Listed below are 9 point defects in crystals that contain antimony together with their density of states near the Fermi level, outward shift of the neighbours and maximum shift of a host atom. These quantities were computed with PBE, and the calculations were run in VASP.

```
crystal,crystal structure,defect,DOS within 0.4 eV of the Fermi level (states/eV per atom),mean outward shift of neighbours (Å),max. shift of a host atom (Å)
GeSb2Te4,R-3m,"Te-on-Ge antisite, cell of 28 atoms",0.49,0.113,0.1
MnPtSb,half-Heusler,"Mn vacancy, cell of 23 atoms",0.42,0.075,0.1
MgPtSb,half-Heusler,"Mg vacancy, cell of 23 atoms",0.46,0.055,0.1
MgAgSb,P4/nmm,"Mg-on-Ag antisite, cell of 24 atoms",0.28,0.024,0.2
Co2Cu2SbAs,P4mm,"Cu vacancy (next to 4 As, 4 Co and 1 Sb), cell of 23 atoms",0.68,-0.019,0.0
Ni2SbAs,P-6m2,"Ni vacancy, cell of 31 atoms",0.58,-0.039,0.2
Sb,R-3m,"Sb vacancy, cell of 31 atoms",0.33,-0.117,0.2
InBiSb2Te6,Imm2,"Te vacancy (site 5 of 6), cell of 29 atoms",0.47,-0.222,0.7
GaIn2SbAs2,P3m1,"Sb vacancy, cell of 23 atoms",0.18,-0.261,0.5
```

Of all the entries, the Te-on-Ge antisite in GeSb2Te4 shows the largest outward shift of the neighbours (0.113 Å), while the Sb vacancy in GaIn2SbAs2 shows the smallest outward shift of the neighbours (-0.261 Å). A larger outward shift of the neighbours is, for the most part, accompanied by a smaller maximum shift of a host atom. A counterexample is provided by the Te-on-Ge antisite in GeSb2Te4 and the Cu vacancy in Co2Cu2SbAs. With an outward shift of the neighbours of 0.113 Å, the Te-on-Ge antisite in GeSb2Te4 exceeds the -0.019 Å of the Cu vacancy in Co2Cu2SbAs in this respect, yet its maximum shift of a host atom is larger: 0.1 Å, as opposed to 0.0 Å for the Cu vacancy in Co2Cu2SbAs.